This table gives the electron affinity, ionisation energy and band gap of 9 films that contain oxygen. Every value was computed with HSE06@PBE using GPAW. Prior to these calculations, PBE was used to relax the structures.

```
crystal          crystal structure    film  electron affinity (eV)  ionisation energy (eV)  band gap (eV)
InHO2(100)                  Pmn2_1  10.0 Å                    4.77                   7.818          3.044
AlAuO2(10-10)             P6_3/mmc   7.6 Å                    4.16                   5.306          1.148
MgZnCdO3(11-20)               P3m1   5.0 Å                    3.95                   6.859          2.909
HfSnO4(001)                   P2/c  10.6 Å                    3.41                   7.273          3.866
MgGeO3(001)                   C2/c   5.1 Å                    3.29                   7.714          4.420
Na2SO4(001)                   Fddd   9.4 Å                    1.92                   8.327          6.403
ZrHfO4(110)                 I4_1/a   3.6 Å                    1.81                   7.387          5.574
Li2O(111)             antifluorite  13.4 Å                    0.90                   5.223          4.322
LaOF(110)             half-Heusler   8.2 Å                    0.80                   6.080          5.282
```

Crystals with a larger electron affinity mostly have a smaller band gap, though there are exceptions. Na2SO4(001) and Li2O(111) run against this tendency: Na2SO4(001) has the larger electron affinity of the two (1.92 eV against 0.90 eV), yet its band gap is larger (6.403 eV against 4.322 eV). Among all entries, InHO2(100) shows the largest electron affinity (4.77 eV) and LaOF(110) the smallest (0.80 eV).